## Results for crystals of space group P-31c: lattice parameter a, density and band gap

Calculations with PBE in Quantum ESPRESSO give the lattice parameter a, density and band gap of 7 crystals of space group P-31c. The table collects the results. One column differs in kind. The mean atomic mass follows from the formula and is not a calculated result.

```
crystal    a (Å)  mean atomic mass (u)  density (g/cm³)  band gap (eV)
CaLiAlF6  5.0800                  20.9            2.862            7.7
CaLiGaF6  5.1622                  25.6            3.361            6.4
CaLiInF6  5.3661                  30.6            3.675            5.5
CaLiVF6   5.1969                  23.5            3.031            0.3
SrGeTeS6  6.3400                  53.4            3.454            0.2
Ti2O3     5.0969                  28.7            4.357            0.0
Ta6CN2    5.3415                 125.1           15.296            0.0
```

Among these crystals, the lattice parameter a of SrGeTeS6 is largest, namely 6.3400 Å. That of CaLiAlF6 is smallest, namely 5.0800 Å. Crystals with a higher mean atomic mass tend to have a larger lattice parameter a as well. The rule is not strict.

Compare Ti2O3 and CaLiVF6. The mean atomic mass of Ti2O3 is higher, at 28.7 u against 23.5 u. Yet its lattice parameter a is smaller: 5.0969 Å against 5.1969 Å. We may divide the table into two groups. The 4 crystals that contain calcium have a mean lattice parameter a of 5.2013 Å. The others have one of 5.5928 Å.

With PBE, calculated band gaps tend to fall below measured values.